The following table covers 10 films that contain zinc. The surface energy, work function and mean nearest-neighbour distance given there were calculated in the unnamed plane-wave code with PBEsol.

\begin{tabular}{lrrrrr}
\hline
crystal & crystal structure & film & surface energy (J/m²) & work function (eV) & mean nearest-neighbour distance (Å) \\
\hline
Th3LaZn2(110) & Fmm2 & 4.8 Å & 1.163 & 3.263 & 2.935 \\
LaMg2Zn2(100) & I4/mmm & 8.6 Å & 0.984 & 3.380 & 2.717 \\
Zn2Ag(10-10) & P6\_3/mmc & 13.1 Å & 1.068 & 4.424 & 2.573 \\
Zn2NiPt(110) & Pmmm & 6.4 Å & 1.628 & 5.023 & 2.504 \\
EuZn2P2(11-20) & P-3m1 & 8.0 Å & 0.906 & 3.217 & 2.472 \\
MgZnSe2(10-10) & R-3m & 4.4 Å & 0.438 & 4.402 & 2.456 \\
CaZnNiP2(100) & I-4m2 & 7.7 Å & 0.956 & 3.690 & 2.388 \\
ZnGa2Ni(10-10) & P-3m1 & 6.7 Å & 1.014 & 4.250 & 2.348 \\
MgZnO2(100) & Cmmm & 11.6 Å & 2.957 & 5.977 & 1.913 \\
Mg3Zn2O5(100) & C2/m & 4.3 Å & 2.609 & 5.230 & 1.885 \\
\hline
\end{tabular}

- Of the crystals in the table, MgZnO2(100) has the largest work function, at 5.977 eV, and EuZn2P2(11-20) has the smallest work function, at 3.217 eV.
- Crystals with a higher surface energy tend, on the whole, to have a larger work function as well.
- This does not hold for Th3LaZn2(110) and MgZnSe2(10-10). The surface energy of Th3LaZn2(110) is higher, at 1.163 J/m² against 0.438 J/m², but its work function is smaller, at 3.263 eV against 4.402 eV.